### The change in volume per atom, density of states near the Fermi level and distance to the site's neighbours of point defects in crystals that contain titanium

The table below lists the change in volume per atom, density of states near the Fermi level and distance to the site's neighbours of 13 point defects in crystals that contain titanium, all calculated with r2SCAN in the unnamed code.

```
crystal,crystal structure,defect,change in volume (%),DOS within 0.4 eV of the Fermi level (states/eV per atom),mean distance to neighbours (Å)
Ti2Ga,P6_3/mmc,"Zn-doped, cell of 36 atoms",0.00,1.003,2.809
Ti2SiGe,Pmmm,"Ga-doped, cell of 32 atoms",0.17,0.569,2.804
Zr2Ti3N5,R-3m,20% O,0.91,0.445,2.233
TiSi2,Fddd,12.5% Mg,1.86,0.343,2.782
TiAl3,Cu3Au type,"Ge-doped, cell of 32 atoms",-0.03,0.528,2.800
Ti2Rh,I4/mmm,10% Nb,1.05,0.564,2.911
Ti3Ta3Al2C4,P-3m1,"Mo-doped, cell of 48 atoms",-0.28,0.294,2.222
Sr2TiNbO6,P4/mmm,"Sn-doped, cell of 40 atoms",1.59,0.230,2.030
HfTi3,P4/mmm,"Mo-doped, cell of 32 atoms",-1.46,1.526,2.980
HfTi3N4,Cmmm,"Bi-doped, cell of 32 atoms",4.46,0.420,2.340
ThTiB4,Cmmm,12.5% C,-2.63,0.241,1.833
ZrTiSi4,Amm2,"Ni-doped, cell of 30 atoms",-0.94,0.275,2.636
TiTaNb2C4,P2/m,"Sc-doped, cell of 32 atoms",0.48,0.308,2.254
```

There is a tendency, rather than a strict rule, for a larger distance to the site's neighbours to accompany a higher density of states near the Fermi level. One case running against this is Ni-doped ZrTiSi4, whose distance to the site's neighbours (2.636 Å) exceeds that of Zr2Ti3N5 with 20% O (2.233 Å) while its density of states near the Fermi level (0.275 states/eV per atom) is lower than that of Zr2Ti3N5 with 20% O (0.445 states/eV per atom). The crystals Zn-doped Ti2Ga and TiSi2 with 12.5% Mg have nearly the same distance to the site's neighbours (2.809 Å and 2.782 Å) but clearly different densities of states near the Fermi level (1.003 states/eV per atom and 0.343 states/eV per atom).